# Lattice parameter a and density in a set of crystals of space group Ama2 that contain selenium

This table covers lattice parameter a and density for 13 crystals of space group Ama2 that contain selenium. The numbers come from calculations. They were run in UPET with PET-OMat-S. The mean atomic mass comes straight from the chemical formula. It is not part of the calculations.

```
crystal        a (Å)  mean atomic mass (u)  density (g/cm³)
GaAgSe2        8.494                 83.88             5.32
CdAg2SnSe4     8.831                 95.34             5.40
KNbCu2Se4      7.754                 71.87             4.45
ZrZnCu2Se4     7.986                 74.95             5.71
Ag2HgGeTe3Se   9.033                118.84             6.20
CuAgHgGeSe4    8.685                 95.06             6.07
CdAg2SnTe2Se2  8.892                107.50             5.55
Zn4TeSe2S      8.175                 72.39             4.98
GaCuSiSe4      8.120                 68.18             4.69
In2CuAgSe4     8.488                 89.62             5.46
BeCu2SnSe4     7.912                 71.34             5.33
Cu2ZnSnSe4     8.128                 78.38             5.42
TiZnCu2Se2S2   7.724                 57.80             4.61
```

The top value of the lattice parameter a belongs to Ag2HgGeTe3Se: 9.033 Å. The bottom value belongs to TiZnCu2Se2S2: 7.724 Å. Compare the mean atomic mass with the lattice parameter a. Crystals with a higher mean atomic mass mostly have a larger lattice parameter a too. This is a tendency, not a rule. KNbCu2Se4 and GaCuSiSe4 break this trend. KNbCu2Se4 has the higher mean atomic mass of the two, 71.87 u against 68.18 u. Yet its lattice parameter a is smaller: 7.754 Å against 8.120 Å. Group the crystals by whether they contain silver. The 6 that do average 8.737 Å in lattice parameter a. The others average 7.971 Å.